We report the heat capacity at 300 K and volume per atom of 10 crystals that contain scandium, calculated at the PET-OMAD-S level with UPET 0.3.1.

```
crystal      structure  isobaric heat capacity at 300 K (J/(K·mol of atoms))  volume per atom (Å³)
Sc4AgRh3         Im-3m                                                 24.06                 16.80
ScAuGe    half-Heusler                                                 23.91                 19.83
Sc3AlIr4         Im-3m                                                 23.27                 15.43
ScPdSi            Pnma                                                 23.08                 16.06
Y3ScS4           Pm-3m                                                 23.06                 19.62
Sc2AsP          P4/mmm                                                 23.01                 18.99
NaScO2            R-3m                                                 20.59                 11.61
ScHfN2          P4/mmm                                                 19.06                 11.18
ScAlN2            R-3m                                                 18.17                  9.73
ScB2            P6/mmm                                                 16.49                  9.83
```

Values of the volume per atom range from 9.73 Å³ for ScAlN2 to 19.83 Å³ for ScAuGe. In broad terms, the heat capacity at 300 K tends to be higher where the volume per atom is larger. Sc2AsP and Sc3AlIr4 run counter to this tendency. The volume per atom of Sc2AsP (18.99 Å³) exceeds that of Sc3AlIr4 (15.43 Å³), whereas the heat capacity at 300 K of Sc2AsP (23.01 J/(K·mol of atoms)) is lower than that of Sc3AlIr4 (23.27 J/(K·mol of atoms)).